This memo reports electron affinity, band gap and ionisation energy for 9 films that contain tin. All values come from HSE06 calculations in VASP. The crystal structures come from an earlier relaxation with PBEsol.

<table>
<tr><th>crystal</th><th>crystal structure</th><th>film</th><th>electron affinity (eV)</th><th>band gap (eV)</th><th>ionisation energy (eV)</th></tr>
<tr><td>GeSnTeS(11-20)</td><td>R3m</td><td>6.2 Å</td><td>3.997</td><td>0.665</td><td>4.66</td></tr>
<tr><td>SiGe4Sn(010)</td><td>Imm2</td><td>8.2 Å, H-capped</td><td>3.242</td><td>1.509</td><td>4.75</td></tr>
<tr><td>SiGeSn(100)</td><td>C2/m</td><td>12.4 Å, H-capped</td><td>3.646</td><td>1.109</td><td>4.75</td></tr>
<tr><td>Ge3SnTe4(010)</td><td>Cm</td><td>8.4 Å</td><td>3.919</td><td>0.842</td><td>4.76</td></tr>
<tr><td>SiSn(100)</td><td>Imm2</td><td>8.4 Å, H-capped</td><td>3.196</td><td>1.728</td><td>4.92</td></tr>
<tr><td>Si2GeSn(11-20)</td><td>R3m</td><td>6.1 Å, H-capped</td><td>2.994</td><td>2.139</td><td>5.13</td></tr>
<tr><td>CdSnAs2(110)</td><td>I-42d</td><td>8.6 Å</td><td>4.103</td><td>1.195</td><td>5.30</td></tr>
<tr><td>Si3Ge2Sn(11-20)</td><td>P3m1</td><td>4.0 Å, H-capped</td><td>2.695</td><td>2.758</td><td>5.45</td></tr>
<tr><td>GeSnO4(100)</td><td>Cmmm</td><td>9.7 Å</td><td>6.847</td><td>2.017</td><td>8.86</td></tr>
</table>

The ionisation energy and the band gap mostly increase together across the table. One exception is CdSnAs2(110) compared with SiSn(100). Its ionisation energy is higher (5.30 eV against 4.92 eV), while its band gap is smaller (1.195 eV against 1.728 eV).